**Crystals of space group R3 compared by maximum zone-centre phonon frequency without LO shift and longitudinal speed of sound**

This table holds maximum zone-centre phonon frequency without LO shift and longitudinal speed of sound for 9 crystals of space group R3. The values come from MACE-MPA-0 calculations run in MACE.

\begin{tabular}{lrr}
\hline
crystal & max. phonon at Γ, no LO shift (cm⁻¹) & longitudinal speed of sound (km/s) \\
\hline
ScAlIn2O6 & 627.82 & 6.944 \\
Pd3PtSi4 & 256.73 & 3.939 \\
NiSnBi2O6 & 601.44 & 4.437 \\
Ru4Si3C & 523.03 & 5.607 \\
GaFeBi2O6 & 597.96 & 4.343 \\
Li2TaPO6 & 862.90 & 7.399 \\
ZnCuPb2O6 & 496.11 & 4.434 \\
MgZnSi2O6 & 749.59 & 8.252 \\
Al2GaInO6 & 669.99 & 7.629 \\
\hline
\end{tabular}

Crystals with a higher maximum zone-centre phonon frequency without LO shift mostly have a higher longitudinal speed of sound as well. The tendency does not hold for NiSnBi2O6 and Ru4Si3C. The maximum zone-centre phonon frequency without LO shift of NiSnBi2O6 is higher, at 601.44 cm⁻¹ against 523.03 cm⁻¹, but its longitudinal speed of sound is lower: 4.437 km/s against 5.607 km/s. The highest maximum zone-centre phonon frequency without LO shift in the table belongs to Li2TaPO6, at 862.90 cm⁻¹. At the other end is Pd3PtSi4, with 256.73 cm⁻¹.

Keep in mind that these calculations say nothing about whether every crystal here can actually be made. Some exist only on paper.